Mean nearest-neighbour distance and formation energy for a set of crystals that contain indium

For 8 crystals that contain indium, the mean nearest-neighbour distance and formation energy below were calculated with LDA in SIESTA.

| crystal | structure | mean nearest-neighbour distance (Å) | formation energy (eV/atom) |
|---|---|---|---|
| In2W2PC | Amm2 | 2.409 | 0.2034 |
| Al4In4Sb5As3 | P3m1 | 2.626 | -0.1557 |
| AlGa3In2As6 | P31m | 2.468 | -0.3048 |
| AlGa2In2As5 | P1 | 2.482 | -0.3182 |
| AlGaInAs3 | Imm2 | 2.481 | -0.3380 |
| Al3Ga2InP6 | Pm | 2.360 | -0.4601 |
| ZrInN2 | P4/nmm | 2.270 | -1.2194 |
| VInO4 | Cmmm | 1.893 | -2.2598 |

Of these, Al4In4Sb5As3 has the largest mean nearest-neighbour distance (2.626 Å) and VInO4 the smallest mean nearest-neighbour distance (1.893 Å). Where the mean nearest-neighbour distance is larger, the formation energy tends to be higher as well. The tendency does not hold for AlGa2In2As5 against In2W2PC. With a mean nearest-neighbour distance of 2.482 Å against 2.409 Å, AlGa2In2As5 still has a formation energy of -0.3182 eV/atom, which is lower than the 0.2034 eV/atom of In2W2PC. Calculations of this kind do not show whether all of these crystals can be made, and some exist only on paper.